## Formation energy, volume per atom, maximum zone-centre phonon frequency without LO shift and minimum optical phonon frequency of crystals that contain hydrogen

All values of formation energy, volume per atom, maximum zone-centre phonon frequency without LO shift and minimum optical phonon frequency in this table come from PET-OMat-S+D3(BJ) calculations performed with UPET on 13 crystals that contain hydrogen.

```
crystal        structure  formation energy (eV/atom)  volume per atom (Å³)  max. phonon at Γ, no LO shift (cm⁻¹)  min. optical phonon at Γ (cm⁻¹)
CsNaMnH6           F-43m                     -0.0483                 16.01                                  1715                          -268.55
CsKMnH6            F-43m                     -0.1343                 17.46                                  1701                            76.09
CsRbMnH6           F-43m                     -0.1430                 18.33                                  1688                            64.19
K5PH2             P4/mmm                     -0.1772                 31.84                                   715                            58.33
Na5PH2            P4/mmm                     -0.2025                 20.63                                   781                           104.94
NiH12C12N2Cl4        P-1                     -0.2585                 11.19                                  3177                            68.34
Sr2CaGa3Sn3H3         R3                     -0.4871                 20.80                                  1242                            72.79
SrScGeH            P-6m2                     -0.6243                 20.23                                   822                           102.03
Na3HI2            P4/mmm                     -0.9755                 30.72                                   895                          -148.62
Rb3HI2            P4/mmm                     -1.1300                 47.01                                   555                           -44.17
Cs3HI2            P4/mmm                     -1.1748                 54.69                                   494                           -51.87
Li6HS2Br              C2                     -1.1827                 16.34                                  1184                           -68.05
ScHS2             Cmc2_1                     -1.3395                 19.03                                  2474                            91.58
```

Crystals with a larger volume per atom tend to have a lower maximum zone-centre phonon frequency without LO shift. An exception is ScHS2: its volume per atom (19.03 Å³) is larger than that of Li6HS2Br (16.34 Å³), yet its maximum zone-centre phonon frequency without LO shift, 2474 cm⁻¹, is higher than that of Li6HS2Br (1184 cm⁻¹). Each step down the group in CsNaMnH6 16.01 Å³, CsKMnH6 17.46 Å³, CsRbMnH6 18.33 Å³ is accompanied by an increase in the volume per atom. A negative frequency in the phonon table stands for an imaginary mode. Where one occurs, the structure is not stable in the form considered.